For 10 films with (100) faces, the band gap, ionisation energy and electron affinity were calculated at the PBE level in VASP 6.6.1. The results are tabulated below. All calculations used structures previously relaxed at the PBEsol level.

```
crystal,crystal structure,film,band gap (eV),ionisation energy (eV),electron affinity (eV)
GaInO3(100),C2/m,6.4 Å,2.027,6.74,4.718
GaIn2As3(100),I-4m2,6.3 Å,0.260,4.83,4.572
LaNbSi2O8(100),I-4m2,10.3 Å,2.548,6.92,4.372
AlGa4As3P2(100),I-4m2,3.9 Å,1.645,5.37,3.721
Al2GaAs3(100),I-4m2,4.0 Å,1.764,5.48,3.713
SiGe4Sn(100),Imm2,"4.1 Å, H-capped",1.488,4.85,3.364
LaGaO3(100),Pnma,8.3 Å,2.690,5.98,3.288
HfO2(100),Pca2_1,5.2 Å,4.166,7.37,3.200
AlBN2(100),Pmn2_1,9.9 Å,2.860,5.12,2.256
SrHfO3(100),I4/mcm,11.4 Å,3.953,6.02,2.067
```

- In most cases, the crystals with the larger band gap also showed the higher ionisation energy.
- Against the tendency, AlBN2(100) shows a larger band gap than GaInO3(100) (2.860 eV vs. 2.027 eV), while its ionisation energy is lower (5.12 eV vs. 6.74 eV).
- Of the entries, 5 contain oxygen. Their mean ionisation energy was 6.61 eV, against 5.13 eV for the others.